What follows is a table of maximum zone-centre phonon frequency without LO shift and volume per atom for 11 crystals that contain tin, computed with PET-MAD-S 1.6 in UPET 0.3.1.

| crystal | structure | max. phonon at Γ, no LO shift (cm⁻¹) | volume per atom (Å³) |
|---|---|---|---|
| TiSn3O8 | Immm | 769 | 11.7 |
| TiSn2N4 | I-42d | 778 | 14.3 |
| CuPd2Sn | P2_1/m | 207 | 15.5 |
| AlSnS2F | P4/mmm | 510 | 17.1 |
| Ru2SnSeS2 | Pc | 456 | 17.9 |
| Si5Sn | P3m1 | 495 | 22.4 |
| Ge3SnTe2Se2 | Pmmm | 158 | 25.9 |
| MgGe2SnSb4 | Cm | 223 | 26.4 |
| ZnSnSe2 | P-4m2 | 175 | 29.3 |
| MgSn2Bi2 | R-3m | 155 | 30.1 |
| SrSn2 | P6/mmm | 150 | 32.7 |

TiSn2N4 has the highest maximum zone-centre phonon frequency without LO shift here (778 cm⁻¹), and SrSn2 the lowest (150 cm⁻¹). In general, a larger volume per atom goes with a lower maximum zone-centre phonon frequency without LO shift in this table. Not every crystal follows the trend. For Si5Sn the volume per atom is 22.4 Å³, larger than the 15.5 Å³ of CuPd2Sn, and still its maximum zone-centre phonon frequency without LO shift (495 cm⁻¹) is higher than that of CuPd2Sn (207 cm⁻¹).